**Computed defect formation energy and maximum shift of a host atom for oxygen interstitials**

Here are the defect formation energy and maximum shift of a host atom I calculated for 18 oxygen interstitials, using MACE-MPA-0 as implemented in MACE 0.3.16.

| crystal | crystal structure | defect | defect formation energy (eV) | max. shift of a host atom (Å) |
|---|---|---|---|---|
| Ir2P | antifluorite | O interstitial, cell of 25 atoms | 2.4 | 0.1 |
| Mg14ZnAl | Amm2 | O interstitial, cell of 33 atoms | -4.4 | 0.1 |
| ZrTaB4 | P6/mmm | O interstitial, cell of 25 atoms | 0.9 | 0.1 |
| CaF2 | fluorite | O interstitial, cell of 25 atoms | 3.0 | 1.7 |
| MgCu2 | cubic Laves | O interstitial, cell of 25 atoms | -1.8 | 0.2 |
| Rh | P6_3/mmc | O interstitial, cell of 37 atoms | 1.8 | 0.3 |
| Na3Sb | P6_3/mmc | O interstitial, cell of 25 atoms | -2.6 | 1.2 |
| Si4Ge | C2 | O interstitial, cell of 31 atoms | -2.6 | 0.4 |
| Zr2CN | R-3m | O interstitial, cell of 29 atoms | 0.1 | 0.3 |
| SiO2 | P6_322 | O interstitial, cell of 37 atoms | 2.5 | 0.3 |
| MgO | wurtzite | O interstitial, cell of 49 atoms | 1.0 | 0.7 |
| Ti5C2N3 | R-3m | O interstitial, cell of 41 atoms | 1.6 | 0.2 |
| InCuO2 | R-3m | O interstitial, cell of 29 atoms | -0.4 | 0.2 |
| ZrTa4C5 | I4/m | O interstitial, cell of 31 atoms | 1.9 | 0.5 |
| ZrHfO4 | Cmmm | O interstitial, cell of 25 atoms | 1.5 | 0.7 |
| Zn2TeSe | Cm | O interstitial, −1.5% biaxial strain in the (11-20) plane, cell of 33 atoms | -0.3 | 0.6 |
| Y2CN2O2 | P6_3/mmc | O interstitial, cell of 43 atoms | 0.1 | 0.9 |
| TiO2 | Imma | O interstitial, +3% biaxial strain in the (100) plane, cell of 31 atoms | 6.1 | 0.7 |

The defect formation energy ranges from -4.4 eV for the O interstitial in Mg14ZnAl up to 6.1 eV for the O interstitial in TiO2. Sorting the table by maximum shift of a host atom does not bring the defect formation energy into any recognisable order. The 3 crystals that contain magnesium have a mean defect formation energy of -1.7 eV, while the others average 1.1 eV.

Each defect is neutral, and its energy is for atoms exchanged with the pure elements.